Calculations with PET-OMat-S in UPET 0.3.1 were carried out for 13 films with (110) faces. The table lists the resulting surface energy and mean nearest-neighbour distance.

| crystal | crystal structure | film | surface energy (J/m²) | mean nearest-neighbour distance (Å) |
|---|---|---|---|---|
| Mo(110) | bcc | 11.1 Å | 2.782 | 2.6701 |
| FeCoB(110) | Fmmm | 7.1 Å | 2.630 | 2.0237 |
| MnRh(110) | CsCl type | 4.2 Å | 1.936 | 2.5896 |
| Al5Co4Pt(110) | P4/mmm | 4.0 Å | 1.955 | 2.4854 |
| GdC2(110) | I4/mmm | 10.4 Å | 0.543 | 1.6999 |
| Fe(110) | fcc | 3.6 Å | 2.601 | 2.4442 |
| Re2W5(110) | C2/m | 8.6 Å | 3.198 | 2.6261 |
| Ti(110) | fcc | 22.9 Å | 1.769 | 2.8551 |
| Nb3Al8(110) | C2/m | 7.1 Å | 1.854 | 2.6844 |
| GaSb(110) | zinc blende | 17.3 Å | 0.438 | 2.6823 |
| Fe2PdPt(110) | Pmmm | 8.7 Å | 1.703 | 2.5958 |
| HfC(110) | rock salt | 11.5 Å | 3.352 | 2.2454 |
| W6C5(110) | C2/m | 8.7 Å | 1.838 | 2.0346 |

Across these crystals, the mean nearest-neighbour distance gave no useful indication of the surface energy. Ti(110) came out with the largest mean nearest-neighbour distance, 2.8551 Å. At the other end, GdC2(110) gave 1.6999 Å. The mean nearest-neighbour distance of Mo(110) (2.6701 Å) was close to that of GaSb(110) (2.6823 Å), while the surface energy differed markedly, at 2.782 J/m² and 0.438 J/m².